Elastic constant C13, volume per atom and elastic constant C11 of crystals that contain iron

For 16 crystals that contain iron, the table reports elastic constant C13, volume per atom and elastic constant C11 as obtained from calculations with MACE-MPA-0. These calculations were carried out in MACE 0.3.16. The mean atomic mass requires no calculation beyond the formula of each crystal.

| crystal | structure | C13 (GPa) | volume per atom (Å³) | mean atomic mass (u) | C11 (GPa) |
|---|---|---|---|---|---|
| FeNi2TeO6 | R3 | 122.0 | 11.13 | 39.68 | 284.96 |
| Fe2SbAsO6 | R3m | 33.2 | 14.06 | 40.44 | 165.95 |
| Al3Fe4 | I4/mmm | 102.1 | 12.65 | 43.48 | 164.12 |
| VMnFe4 | P-6m2 | 60.4 | 11.96 | 54.88 | 241.96 |
| MnFe2 | I4/mmm | 74.3 | 10.95 | 55.54 | 246.41 |
| Fe3Co2 | I4/mmm | 169.8 | 11.72 | 57.08 | 312.63 |
| Fe4Co3Ni | P4/mmm | 167.1 | 11.70 | 57.36 | 351.76 |
| Mn2FeSnC | P4/mmm | 83.0 | 12.23 | 59.29 | 259.36 |
| La2FeBiO6 | R-3 | 46.1 | 14.85 | 63.86 | 190.53 |
| FeCo2Ni4Pd | P-4m2 | 155.6 | 11.71 | 64.36 | 275.85 |
| ScFeAu2O4 | P-3m1 | 96.5 | 13.62 | 69.84 | 174.65 |
| La4MnFe3Si4 | P-4m2 | 31.4 | 19.81 | 74.20 | 129.72 |
| MnFe2PtGe2 | P3m1 | 18.8 | 13.63 | 84.49 | 160.74 |
| Fe6AuPt | P4/mmm | 144.1 | 13.30 | 90.89 | 194.47 |
| LaGa2FePt | I-4m2 | 72.1 | 19.13 | 105.86 | 118.15 |
| Fe2Au3 | I4/mmm | 122.0 | 15.77 | 140.52 | 201.80 |

Crystals with a higher elastic constant C13 tend to have a higher elastic constant C11. A counterexample is found in Al3Fe4 and VMnFe4. With 102.1 GPa against 60.4 GPa, Al3Fe4 has the higher elastic constant C13. With 164.12 GPa against 241.96 GPa, its elastic constant C11 is still lower than that of VMnFe4. At 169.8 GPa, the elastic constant C13 of Fe3Co2 is the highest in the set. At 18.8 GPa, that of MnFe2PtGe2 is the lowest.